Crystals of four elements: band gaps

For 9 crystals of four elements, the band gaps were calculated with HSE06@PBE. The calculations were run in GPAW, and the results are collected in the table below. Before these calculations, all structures were relaxed with PBE. The mean atomic mass is determined by the formula and does not depend on the calculations.

```
crystal              mean atomic mass (u)  band gap (eV)
Zr2Rh2BiSb (R3m)                      120           1.21
CsRbTeBr6 (F-43m)                      92           2.75
CsBaI2Cl (P4/mmm)                     112           4.60
MgCdTeS (R3m)                          74           1.44
Al2SiSnO7 (Cm)                         28           4.60
Ca2Li2Mg2O5 (P-3m1)                    20           6.05
Ca4Zr4S7O5 (P1)                        41           3.28
Mg3CdHg2Te6 (Pm)                      113           1.10
Mg2WMoO8 (C2)                          38           5.18
```

The band gap ranges from 1.10 eV for Mg3CdHg2Te6 to 6.05 eV for Ca2Li2Mg2O5. A higher mean atomic mass usually goes together with a smaller band gap in this table. The tendency does not hold for CsBaI2Cl and MgCdTeS: CsBaI2Cl has the higher mean atomic mass, 112 u against 74 u, but a larger band gap, 4.60 eV against 1.44 eV. With mean atomic masses of 112 u and 113 u, CsBaI2Cl and Mg3CdHg2Te6 are close in mean atomic mass. In band gap they are far apart, at 4.60 eV and 1.10 eV. Among the 4 entries that contain oxygen, the mean band gap is 4.78 eV. Among the other entries, it is 2.22 eV. Not all of these crystals are necessarily possible to make. Calculations of this kind cannot show this, and some crystals exist only on paper.